This table contains 15 point defects in crystals that contain titanium. Their density of states near the Fermi level, outward shift of the neighbours and maximum shift of a host atom were not taken from experiment but calculated with r2SCAN in the unnamed plane-wave code.

| crystal | crystal structure | defect | DOS within 0.4 eV of the Fermi level (states/eV per atom) | mean outward shift of neighbours (Å) | max. shift of a host atom (Å) |
|---|---|---|---|---|---|
| ZrTiN2 | R-3m | Ti vacancy, cell of 31 atoms | 0.326 | 0.1 | 0.117 |
| NaTiWO4 | – | Na vacancy, sheet, cell of 27 atoms | 0.284 | 0.1 | 0.102 |
| TiTaNb2C4 | P2/m | Ti vacancy, cell of 31 atoms | 0.270 | 0.1 | 0.087 |
| ThTiB4 | Cmmm | Ti vacancy, cell of 23 atoms | 0.315 | 0.0 | 0.149 |
| TiTaSi4 | Amm2 | Ta-on-Ti antisite, cell of 30 atoms | 0.394 | 0.0 | 0.039 |
| TiPd5Si | P4/mmm | Pd-on-Ti antisite, cell of 28 atoms | 0.337 | 0.0 | 0.053 |
| TiWC2 | P-6m2 | Ti-on-W antisite, cell of 32 atoms | 0.346 | 0.0 | 0.046 |
| TiTaC | Imma | C vacancy (next to 2 Ta and 4 Ti), cell of 23 atoms | 0.659 | 0.0 | 0.129 |
| Ti3Al5Co4 | Pm | Al-on-Ti antisite (site 2 of 3), cell of 24 atoms | 0.622 | 0.0 | 0.133 |
| Zr3TiPt4Si4 | Pm | Si-on-Pt antisite (site 1 of 4), cell of 24 atoms | 0.401 | 0.0 | 0.194 |
| Ti2SiGe | P2/m | Si-on-Ge antisite, cell of 24 atoms | 0.565 | 0.0 | 0.099 |
| Ti4Al5Ag | P4/mmm | Ti vacancy (site 2 of 2), cell of 39 atoms | 0.625 | 0.0 | 0.101 |
| TiMo | Cmmm | Ti vacancy, cell of 31 atoms | 1.028 | 0.0 | 0.148 |
| LuTiSi | P4/nmm | Si-on-Ti antisite, cell of 24 atoms | 0.742 | 0.0 | 0.174 |
| TiAl2Ag | P4/mmm | Ag vacancy, cell of 31 atoms | 0.473 | 0.0 | 0.052 |

The outward shift of the neighbours and the density of states near the Fermi level largely run in opposite directions: the higher the density of states near the Fermi level, the smaller the outward shift of the neighbours in most cases. Against this tendency, the outward shift of the neighbours of the Ti vacancy in ZrTiN2 (0.1 Å) is larger than that of the Ti vacancy in ThTiB4 (0.0 Å), even though the density of states near the Fermi level of the Ti vacancy in ZrTiN2 (0.326 states/eV per atom) is higher than that of the Ti vacancy in ThTiB4 (0.315 states/eV per atom). The density of states near the Fermi level ranges from 0.270 states/eV per atom for the Ti vacancy in TiTaNb2C4 to 1.028 states/eV per atom for the Ti vacancy in TiMo.